### Results for crystals of three elements (effective hole mass and band gap)

I calculated the effective hole mass and band gap of 8 crystals of three elements with r2SCAN+rVV10, using the unnamed plane-wave code, and the values are collected in the table below.

```
crystal	hole mass (mₑ)	band gap (eV)
In5As3P2 (R3m)	0.084	0.42
In4Se3S (R3m)	0.230	0.83
SrPbO2 (Pmc2_1)	0.408	1.72
ScAgS2 (P3m1)	0.469	1.77
W3MoS8 (P-6m2)	0.705	0.95
H4SeC7 (Pbca)	1.491	2.68
Ag2ReCl6 (R-3)	1.605	1.33
LaTaO4 (P2/c)	1.885	4.43
```

The spread in band gap is set by LaTaO4, at 4.43 eV, and In5As3P2, at 0.42 eV. As far as I can see, effective hole mass and band gap tend to rise together here. I'd point out W3MoS8 and SrPbO2 as a counterexample. W3MoS8 has an effective hole mass of 0.705 mₑ and SrPbO2 one of 0.408 mₑ, while their band gaps are 0.95 eV and 1.72 eV, so the band gap of W3MoS8 is smaller.